Crystals of space group P-3m1 that contain nitrogen: calculated mean nearest-neighbour distance, density of states near the Fermi level and formation energy

Here are the mean nearest-neighbour distance, density of states near the Fermi level and formation energy I got for 10 crystals of space group P-3m1 that contain nitrogen. All values were calculated in VASP with TPSS.

| crystal | mean nearest-neighbour distance (Å) | DOS within 0.2 eV of the Fermi level (states/eV per atom) | formation energy (eV/atom) |
|---|---|---|---|
| WMoN2 | 2.187 | 0.450 | -0.329 |
| CrMoN2 | 2.073 | 0.672 | -0.455 |
| ZrMoN2 | 2.230 | 0.300 | -0.901 |
| TaNb2CN2 | 2.197 | 0.428 | -0.907 |
| Nb2VCN2 | 2.149 | 0.608 | -0.908 |
| HfMoN2 | 2.230 | 0.265 | -0.919 |
| Hf2TeN2 | 2.336 | 0.119 | -1.493 |
| Zr2NbN3 | 2.264 | 0.381 | -1.558 |
| Zr2TiN3 | 2.227 | 0.353 | -1.803 |
| Zr2HfN3 | 2.269 | 0.310 | -1.863 |

The smallest mean nearest-neighbour distance belonged to CrMoN2 (2.073 Å) and the largest mean nearest-neighbour distance to Hf2TeN2 (2.336 Å). There was a general tendency for a higher density of states near the Fermi level to go with a smaller mean nearest-neighbour distance. This did not hold for Zr2HfN3 compared with HfMoN2. With a higher density of states near the Fermi level of 0.310 states/eV per atom against 0.265 states/eV per atom, Zr2HfN3 still had a larger mean nearest-neighbour distance, 2.269 Å against 2.230 Å.